## A table of density and band gap for crystals with the wurtzite structure

For 13 crystals with the wurtzite structure, the density and band gap were calculated with PBE+D3(BJ), using the unnamed plane-wave code. The results are gathered in the table below.

| crystal | density (g/cm³) | band gap (eV) |
|---|---|---|
| TaN | 12.58 | 0.00 |
| CoO | 5.56 | 0.07 |
| CdSe | 5.56 | 0.63 |
| ZnO | 5.60 | 0.77 |
| AgI | 5.67 | 1.37 |
| GaP | 4.14 | 1.38 |
| GaN | 6.04 | 1.84 |
| ZnS | 4.16 | 2.24 |
| SiC | 3.24 | 2.27 |
| MgTe | 3.83 | 2.58 |
| MgSe | 3.32 | 2.73 |
| MgS | 2.10 | 3.56 |
| AlN | 3.27 | 4.15 |

The density ranges from 2.10 g/cm³ for MgS to 12.58 g/cm³ for TaN. Crystals with a higher density tend to have a smaller band gap. An exception is GaN. Its density (6.04 g/cm³) is higher than that of CoO (5.56 g/cm³), while its band gap (1.84 eV) is larger than that of CoO (0.07 eV). The same kind of exception appears for AgI and CdSe. Although the density of AgI (5.67 g/cm³) is higher than that of CdSe (5.56 g/cm³), the band gap of AgI (1.37 eV) is larger than that of CdSe (0.63 eV). A clear trend appears in MgS 2.10 g/cm³, MgSe 3.32 g/cm³, MgTe 3.83 g/cm³, where only one element changes down a group: the density increases from each crystal to the next.